Electron affinity, surface energy, minimum direct gap and mean nearest-neighbour distance of films that contain zinc

Each row gives electron affinity, surface energy, minimum direct gap and mean nearest-neighbour distance for one of 18 films that contain zinc. The values come from LDA calculations in CP2K.

<table>
<tr><th>crystal</th><th>crystal structure</th><th>film</th><th>electron affinity (eV)</th><th>surface energy (J/m²)</th><th>minimum direct gap (eV)</th><th>mean nearest-neighbour distance (Å)</th></tr>
<tr><td>ZnO(110)</td><td>zinc blende</td><td>6.4 Å</td><td>4.929</td><td>1.222</td><td>1.373</td><td>1.885</td></tr>
<tr><td>Zn3Hg2SeS4(010)</td><td>Imm2</td><td>7.9 Å</td><td>4.377</td><td>0.480</td><td>1.000</td><td>2.322</td></tr>
<tr><td>ZnBi(010)</td><td>Pbca</td><td>7.9 Å</td><td>4.355</td><td>0.248</td><td>0.544</td><td>2.653</td></tr>
<tr><td>ZnCd4Se2S3(100)</td><td>Imm2</td><td>6.2 Å</td><td>4.205</td><td>0.516</td><td>1.702</td><td>2.417</td></tr>
<tr><td>ZnS(10-10)</td><td>P6_3mc</td><td>4.4 Å</td><td>4.189</td><td>1.032</td><td>0.665</td><td>2.163</td></tr>
<tr><td>ZnCdSe2(11-20)</td><td>P3m1</td><td>8.3 Å</td><td>4.122</td><td>0.381</td><td>1.752</td><td>2.434</td></tr>
<tr><td>ZnHgSe2(11-20)</td><td>R3m</td><td>4.1 Å</td><td>3.905</td><td>0.310</td><td>1.737</td><td>2.412</td></tr>
<tr><td>CdZnS2(11-20)</td><td>R3m</td><td>3.9 Å</td><td>3.747</td><td>0.448</td><td>2.526</td><td>2.304</td></tr>
<tr><td>MgZnSeS(11-20)</td><td>P3m1</td><td>8.1 Å</td><td>3.672</td><td>0.467</td><td>2.533</td><td>2.347</td></tr>
<tr><td>ZnCdTe2(11-20)</td><td>P3m1</td><td>6.6 Å</td><td>3.662</td><td>0.328</td><td>2.076</td><td>2.620</td></tr>
<tr><td>Zn2TeSe(11-20)</td><td>P3m1</td><td>6.2 Å</td><td>3.613</td><td>0.398</td><td>2.196</td><td>2.424</td></tr>
<tr><td>ScZnAlO4(11-20)</td><td>R3m</td><td>4.9 Å</td><td>3.606</td><td>1.005</td><td>2.518</td><td>1.832</td></tr>
<tr><td>Zn3Cd2Se2S3(11-20)</td><td>R3m</td><td>3.9 Å</td><td>3.560</td><td>0.404</td><td>2.511</td><td>2.295</td></tr>
<tr><td>MgZnO2(110)</td><td>P4/mmm</td><td>6.4 Å</td><td>3.540</td><td>1.048</td><td>2.682</td><td>2.104</td></tr>
<tr><td>HgZnTe2(11-20)</td><td>R3m</td><td>4.4 Å</td><td>3.514</td><td>0.261</td><td>1.917</td><td>2.600</td></tr>
<tr><td>ZnTe(110)</td><td>zinc blende</td><td>8.6 Å</td><td>3.269</td><td>0.414</td><td>1.985</td><td>2.568</td></tr>
<tr><td>Zn2SeS(11-20)</td><td>R3m</td><td>3.9 Å</td><td>3.219</td><td>0.480</td><td>2.711</td><td>2.259</td></tr>
<tr><td>Mg3Zn2O5(010)</td><td>Immm</td><td>4.2 Å</td><td>3.067</td><td>1.101</td><td>2.216</td><td>2.100</td></tr>
</table>

Zn2SeS(11-20) and ZnBi(010) mark the two ends of the minimum direct gap range. The value is 2.711 eV for Zn2SeS(11-20) and 0.544 eV for ZnBi(010). A larger minimum direct gap tends to go with a smaller electron affinity. This is a tendency, not a strict rule. Compare CdZnS2(11-20) with HgZnTe2(11-20). The minimum direct gap is 2.526 eV for CdZnS2(11-20) and 1.917 eV for HgZnTe2(11-20). The electron affinity is 3.747 eV for CdZnS2(11-20) and 3.514 eV for HgZnTe2(11-20), so CdZnS2(11-20) has the larger electron affinity despite its larger minimum direct gap. Of the crystals listed, 3 contain magnesium. Their mean minimum direct gap is 2.477 eV, against 1.814 eV for the others.